Computed formation energy, volume per atom and effective electron mass of crystals of space group I-4

For 19 crystals of space group I-4, the formation energy, volume per atom and effective electron mass listed in the table are results of calculations carried out with VASP 6.6.1 at the PBEsol level.

```json
[
  {"crystal": "Ga4Ge2SeS", "formation energy (eV/atom)": -0.2817, "volume per atom (Å³)": 22.745, "electron mass (mₑ)": 0.038},
  {"crystal": "BeTeO4", "formation energy (eV/atom)": -1.4310, "volume per atom (Å³)": 14.944, "electron mass (mₑ)": 0.656},
  {"crystal": "ZrSi5N8", "formation energy (eV/atom)": -1.1166, "volume per atom (Å³)": 10.529, "electron mass (mₑ)": 1.017},
  {"crystal": "Be2SiSnP4", "formation energy (eV/atom)": -0.2921, "volume per atom (Å³)": 17.963, "electron mass (mₑ)": 0.318},
  {"crystal": "Cd4TeSeS2", "formation energy (eV/atom)": -0.5295, "volume per atom (Å³)": 27.775, "electron mass (mₑ)": 0.073},
  {"crystal": "MgAg2SiO4", "formation energy (eV/atom)": -1.7959, "volume per atom (Å³)": 12.819, "electron mass (mₑ)": 0.354},
  {"crystal": "KLi3H8N4", "formation energy (eV/atom)": -0.5308, "volume per atom (Å³)": 10.351, "electron mass (mₑ)": 0.558},
  {"crystal": "YGa2InN4", "formation energy (eV/atom)": -0.6451, "volume per atom (Å³)": 13.754, "electron mass (mₑ)": 0.202},
  {"crystal": "Na2SbPN4", "formation energy (eV/atom)": -0.3353, "volume per atom (Å³)": 13.033, "electron mass (mₑ)": 0.396},
  {"crystal": "ZnAl2Te4", "formation energy (eV/atom)": -0.4040, "volume per atom (Å³)": 29.959, "electron mass (mₑ)": 0.318},
  {"crystal": "ZnAgAsO4", "formation energy (eV/atom)": -1.0900, "volume per atom (Å³)": 14.597, "electron mass (mₑ)": 0.327},
  {"crystal": "LiCdAgSiSe4", "formation energy (eV/atom)": -0.5589, "volume per atom (Å³)": 24.195, "electron mass (mₑ)": 0.159},
  {"crystal": "Ba2SiGeN4", "formation energy (eV/atom)": -0.9234, "volume per atom (Å³)": 14.841, "electron mass (mₑ)": 1.300},
  {"crystal": "Al2CuAgSe4", "formation energy (eV/atom)": -0.5820, "volume per atom (Å³)": 22.671, "electron mass (mₑ)": 0.112},
  {"crystal": "MgAg2SiTe4", "formation energy (eV/atom)": -0.2248, "volume per atom (Å³)": 30.369, "electron mass (mₑ)": 0.101},
  {"crystal": "CaMo2PbO8", "formation energy (eV/atom)": -2.2485, "volume per atom (Å³)": 13.775, "electron mass (mₑ)": 2.032},
  {"crystal": "GaNO4", "formation energy (eV/atom)": -0.7193, "volume per atom (Å³)": 11.070, "electron mass (mₑ)": 0.559},
  {"crystal": "LiZnPO4", "formation energy (eV/atom)": -2.2119, "volume per atom (Å³)": 11.860, "electron mass (mₑ)": 0.530},
  {"crystal": "LiCrPO4", "formation energy (eV/atom)": -2.0575, "volume per atom (Å³)": 11.767, "electron mass (mₑ)": 2.304}
]
```

In most of these crystals a larger volume per atom is matched by a smaller effective electron mass, although this holds as a tendency rather than a rule. One departure from the trend concerns BeTeO4 and MgAg2SiO4. Although the volume per atom of BeTeO4 is larger, at 14.944 Å³ compared with 12.819 Å³, its effective electron mass is larger, 0.656 mₑ against 0.354 mₑ. Of the crystals in the table, MgAg2SiTe4 has the largest volume per atom, at 30.369 Å³, while KLi3H8N4 has the smallest, at 10.351 Å³.